### The net spin moment per atom and degree of spin polarisation near the Fermi level of crystals that contain iron

Calculations with AM05 in VASP 6.6.1 give the net spin moment per atom and degree of spin polarisation near the Fermi level for each of the 13 crystals that contain iron in the table. The crystal structures were relaxed beforehand with PBE.

```
crystal              net moment per atom (μB)  degree of spin polarisation (%)
Fe4Ni2Pt (R-3m)                           1.9                            74.83
Fe3Pd (Cu3Au type)                        2.1                            74.69
Fe2Co2NiPd (P4/mmm)                       1.7                            70.08
FeCo3 (P4/mmm)                            1.9                            69.54
Fe2Co2NiPt (P4/mmm)                       1.7                            68.18
MnFe2Co2Ni (P4/mmm)                       2.2                            57.93
Fe2CuAuBi2 (P-4m2)                        0.8                            56.30
FeCo (CsCl type)                          2.3                            55.64
Fe3N (P6_322)                             1.5                            48.82
Fe4As (P-43m)                             1.8                            38.70
Fe5W3 (Im-3m)                             1.1                            35.21
Fe5Co3 (Im-3m)                            2.3                            26.20
Fe4P (P-43m)                              1.6                            25.32
```

Sorting the crystals by net spin moment per atom leaves the degree of spin polarisation near the Fermi level without any clear order, so the two appear unrelated in this set. A mean net spin moment per atom of 2.0 μB is found for the 6 crystals that contain cobalt, against 1.5 μB for the remaining ones.